The volume per atom, density and formation energy of crystals of space group P-4m2

The volume per atom, density and formation energy of 9 crystals of space group P-4m2 are listed below. They were computed with CP2K, using PBE.

```
crystal       volume per atom (Å³)  density (g/cm³)  formation energy (eV/atom)
Cs2Pb2Br3Cl3                 41.24            4.132                     −1.5018
ZrSiO4                       10.58            4.794                     −2.5139
LiTlSnAs2                    30.36            5.250                     −0.1404
ZrSnSe4                      26.14            5.567                     −0.6310
ZrGeO4                       11.15            5.655                     −2.2368
Zr2NbSnO8                    11.76            6.144                     −2.6071
ZrNbO4                       11.15            6.158                     −2.8289
ScZnTlC2                     17.61            6.389                      0.7054
Hf2SiGeS2                    17.09            8.449                     −1.1559
```

The formation energy of ScZnTlC2 is 0.7054 eV/atom, the highest in the table. The formation energy of ZrNbO4 is −2.8289 eV/atom, the lowest. The table shows a link between the two properties. A larger volume per atom mostly comes with a higher formation energy. Cs2Pb2Br3Cl3 does not fit the pattern when set beside ScZnTlC2. Its volume per atom is larger (41.24 Å³ against 17.61 Å³). Its formation energy is lower (−1.5018 eV/atom against 0.7054 eV/atom). The 4 crystals that contain oxygen have a mean formation energy of −2.5467 eV/atom. For the others, the mean is −0.5447 eV/atom.